This table covers 12 crystals that contain gallium. The columns give band gaps, calculated with PBE0 in VASP 6.6.1. Before these calculations, the structures had been relaxed with PBEsol. The mean atomic mass follows directly from the formula. It was not calculated.

```
crystal            band gap (eV)  mean atomic mass (u)
AlGaO3 (R3c)                 6.5                 28.94
GaAl3N4 (P3m1)               5.4                 25.84
Al2GaN3 (P3m1)               5.0                 27.62
GaInO3 (R3c)                 4.1                 46.51
ScGaN2 (P-4m2)               3.9                 35.67
GaN (zinc blende)            3.8                 41.87
AlGaCu2O4 (P312)             3.7                 35.97
Y2AlGa3N6 (P3m1)             2.9                 41.50
Y2AlGaN4 (P2/m)              2.9                 41.32
GaBAsN (Cm)                  2.5                 42.37
GaInN2 (I-42d)               2.2                 53.14
AlGa3Sb3As (R3m)             1.5                 84.54
```

Sorted by band gap, the crystals show a mostly falling mean atomic mass. A crystal with a larger band gap usually has a lower mean atomic mass. GaInO3 does not follow this. Its band gap is larger than that of Y2AlGaN4, 4.1 eV against 2.9 eV. Yet its mean atomic mass is higher: 46.51 u against 41.32 u. These calculations do not show whether all of these crystals can be made. Some exist only on paper.